Each row of the table belongs to one of 12 crystals that contain silicon and shows its effective electron mass and band gap, as SIESTA 5.4.2 calculates them with PBEsol. The crystal structures come from an earlier relaxation with r2SCAN.

```
crystal     structure  electron mass (mₑ)  band gap (eV)
SiO2           P6_222               0.576           5.68
Si2GeO6          C222               0.580           4.61
HfSi2GeO8          C2               0.638           4.58
LuScSi2O7        C2/c               2.586           4.36
Sr2HfSiO6       Fm-3m               0.661           4.17
ZrHf2SiO8        C222               0.738           3.83
Al2SiGeO7          Cm               0.441           3.63
HfSi3Ge2N8         Pm               0.444           2.59
In2SiGeO7          Cm               0.293           2.37
ZrSiO4           Pmmm               0.621           1.19
Ca3SiSe          Imma               0.539           0.43
VSiO4          I4_1md               1.668           0.31
```

Knowing the band gap of a crystal in this table tells us little about its effective electron mass. Splitting the table, we find a mean effective electron mass of 0.479 mₑ for the 5 crystals that contain germanium and of 1.056 mₑ for all others. The effective electron mass ranges from 0.293 mₑ for In2SiGeO7 to 2.586 mₑ for LuScSi2O7.